# Calculation of defect formation energy, density of states near the Fermi level and outward shift of the neighbours for carbon vacancies

The table lists the defect formation energy, density of states near the Fermi level and outward shift of the neighbours of 6 carbon vacancies, as calculated with r2SCAN in the unnamed plane-wave code.

```
crystal   crystal structure                                               defect  defect formation energy (eV)  DOS within 0.4 eV of the Fermi level (states/eV per atom)  mean outward shift of neighbours (Å)
Nb2WCN2                P3m1                          C vacancy, cell of 23 atoms                          3.45                                                       0.32                                  0.01
NbWCN                  Pmm2                          C vacancy, cell of 31 atoms                          3.07                                                       0.20                                  0.01
Zr5Al2C3               R-3m            C vacancy (site 1 of 2), cell of 29 atoms                          2.92                                                       0.38                                  0.08
HfTa2C3                Immm            C vacancy (site 1 of 2), cell of 29 atoms                          1.16                                                       0.26                                  0.09
HfTi2CN2               Imm2                          C vacancy, cell of 29 atoms                          1.81                                                       0.35                                  0.10
Zr2Al4C5               R-3m  C vacancy (next to 3 Al and 3 Zr), cell of 43 atoms                          1.23                                                       0.14                                  0.11
```

The highest defect formation energy in the table is found for the C vacancy in Nb2WCN2 (3.45 eV), the lowest for the C vacancy in HfTa2C3 (1.16 eV). Crystals with a higher defect formation energy tend to have a smaller outward shift of the neighbours. An exception is found in the C vacancy in HfTi2CN2 and the C vacancy in HfTa2C3: the defect formation energy of the C vacancy in HfTi2CN2 is higher (1.81 eV against 1.16 eV), yet its outward shift of the neighbours is larger (0.10 Å against 0.09 Å). Only neutral defects are treated, and the energies are stated for exchange of atoms with the pure elements.